I used GPAW with LDA to calculate the band gap and mean nearest-neighbour distance of 11 single layers. The table collects the results.

| crystal | band gap (eV) | mean nearest-neighbour distance (Å) |
|---|---|---|
| GeSnI2F2 | 1.330 | 2.633 |
| GeSnS2 | 1.235 | 2.448 |
| AlSb | 0.896 | 2.524 |
| Pb2TeSe | 0.826 | 2.863 |
| NbSbC2 | 0.772 | 2.067 |
| SbAsTeSe2 | 0.731 | 2.737 |
| GeSnTe2 | 0.634 | 2.770 |
| Zr2HfSe6 | 0.272 | 2.637 |
| ZrSnSe2S2 | 0.000 | 2.585 |
| Ge2Se3S | 0.000 | 2.466 |
| Nb2CS2 | 0.000 | 2.306 |

Sorting the crystals by mean nearest-neighbour distance does not bring their band gap into any recognisable order. I split the table into the 4 crystals that contain sulfur and the others. The mean band gap is 0.309 eV for the first group and 0.780 eV for the second.